Calculated density and mean nearest-neighbour distance of crystals of space group C2/m

Below are 10 crystals of space group C2/m with their density and mean nearest-neighbour distance. We computed them with vdW-DF-cx, using SIESTA 5.4.2. Unlike the other columns, the mean atomic mass follows directly from the formula.

| crystal | density (g/cm³) | mean atomic mass (u) | mean nearest-neighbour distance (Å) |
|---|---|---|---|
| TiTa4WC6 | 13.200 | 86 | 2.1947 |
| ZrTa2C3 | 11.707 | 82 | 2.2404 |
| FeRuBi2O6 | 9.157 | 67 | 2.0403 |
| NbPt2Te6 | 8.748 | 139 | 2.7359 |
| NbPt2Se6 | 8.101 | 106 | 2.5557 |
| NbPt2S6 | 6.601 | 75 | 2.4208 |
| NiCuO2 | 6.278 | 39 | 1.8636 |
| Ba2SrCdFe2O6 | 6.219 | 57 | 2.1388 |
| Pb2BiSbS6 | 5.954 | 94 | 2.6607 |
| GeSnO3 | 5.900 | 48 | 1.9637 |

Across the table, the mean nearest-neighbour distance ranges from 1.8636 Å for NiCuO2 to 2.7359 Å for NbPt2Te6. In most cases, the crystal with the larger mean nearest-neighbour distance also has the higher mean atomic mass. Not all crystals follow this. NbPt2S6 has a larger mean nearest-neighbour distance than TiTa4WC6, 2.4208 Å against 2.1947 Å. Its mean atomic mass, 75 u, is still lower than the 86 u of TiTa4WC6. Going down the group gives a steady rise in mean nearest-neighbour distance: NbPt2S6 2.4208 Å, NbPt2Se6 2.5557 Å, NbPt2Te6 2.7359 Å.